The following table holds the formation energy and longitudinal speed of sound of 13 crystals of space group P6_3/mmc. All values come from calculations with PBEsol in the unnamed code.

```json
[
  {"crystal": "VB2", "formation energy (eV/atom)": -0.686, "longitudinal speed of sound (km/s)": 11.07},
  {"crystal": "Ti3GaC2", "formation energy (eV/atom)": -0.896, "longitudinal speed of sound (km/s)": 8.11},
  {"crystal": "MnAl2Si", "formation energy (eV/atom)": -0.332, "longitudinal speed of sound (km/s)": 7.98},
  {"crystal": "LuTaN2", "formation energy (eV/atom)": -1.692, "longitudinal speed of sound (km/s)": 6.19},
  {"crystal": "LiTi2", "formation energy (eV/atom)": 0.425, "longitudinal speed of sound (km/s)": 5.55},
  {"crystal": "HfTiSi", "formation energy (eV/atom)": -0.626, "longitudinal speed of sound (km/s)": 5.48},
  {"crystal": "Hf2AlN", "formation energy (eV/atom)": -1.166, "longitudinal speed of sound (km/s)": 5.44},
  {"crystal": "Zr2HfC", "formation energy (eV/atom)": -0.473, "longitudinal speed of sound (km/s)": 5.19},
  {"crystal": "GaInS3", "formation energy (eV/atom)": -0.527, "longitudinal speed of sound (km/s)": 5.11},
  {"crystal": "Nb2PbC", "formation energy (eV/atom)": -0.370, "longitudinal speed of sound (km/s)": 5.08},
  {"crystal": "LiAgGe", "formation energy (eV/atom)": -0.189, "longitudinal speed of sound (km/s)": 3.92},
  {"crystal": "LiAuGe", "formation energy (eV/atom)": -0.396, "longitudinal speed of sound (km/s)": 3.42},
  {"crystal": "Rb3Mo2Cl9", "formation energy (eV/atom)": -1.458, "longitudinal speed of sound (km/s)": 2.51}
]
```

For these crystals, knowing the longitudinal speed of sound tells us little about the formation energy. Averaging over the 3 crystals that contain lithium, we obtain a formation energy of -0.053 eV/atom. The remaining crystals average -0.823 eV/atom. Close values of the longitudinal speed of sound (5.55 km/s for LiTi2, 5.48 km/s for HfTiSi) do not bring close values of the formation energy, which are 0.425 eV/atom and -0.626 eV/atom. The formation energy is highest for LiTi2, at 0.425 eV/atom, and lowest for LuTaN2, at -1.692 eV/atom.